Crystals of space group R-3m, calculated bulk modulus and elastic constant C44

For 11 crystals of space group R-3m, bulk modulus and elastic constant C44 were calculated with MACE-MPA-0, using MACE.

```json
[
  {"crystal": "Sc4CuAg3O8", "bulk modulus (GPa)": 119, "C44 (GPa)": 11.0},
  {"crystal": "ScAuS2", "bulk modulus (GPa)": 72, "C44 (GPa)": 15.4},
  {"crystal": "Cd2Pb3Te4Se", "bulk modulus (GPa)": 42, "C44 (GPa)": 17.9},
  {"crystal": "NaBiO2", "bulk modulus (GPa)": 61, "C44 (GPa)": 22.3},
  {"crystal": "CsCrS2", "bulk modulus (GPa)": 50, "C44 (GPa)": 29.5},
  {"crystal": "Al4NiHg", "bulk modulus (GPa)": 82, "C44 (GPa)": 36.1},
  {"crystal": "Ni3PtSi8", "bulk modulus (GPa)": 151, "C44 (GPa)": 36.2},
  {"crystal": "Nb2NiRuSi2", "bulk modulus (GPa)": 131, "C44 (GPa)": 51.8},
  {"crystal": "Hf2Ta3N5", "bulk modulus (GPa)": 318, "C44 (GPa)": 126.5},
  {"crystal": "Hf4MoN5", "bulk modulus (GPa)": 271, "C44 (GPa)": 139.7},
  {"crystal": "Hf5C4N", "bulk modulus (GPa)": 279, "C44 (GPa)": 197.7}
]
```

A higher elastic constant C44 is mostly found in crystals whose bulk modulus is higher. Compare Sc4CuAg3O8 and CsCrS2: the bulk modulus is higher for Sc4CuAg3O8 (119 GPa, against 50 GPa), but the elastic constant C44 is lower (11.0 GPa, against 29.5 GPa). The bulk modulus is highest for Hf2Ta3N5, at 318 GPa, and lowest for Cd2Pb3Te4Se, at 42 GPa. Split by whether they contain hafnium, the crystals give mean bulk modulus values of 289 GPa (3 crystals) and 88 GPa (the rest).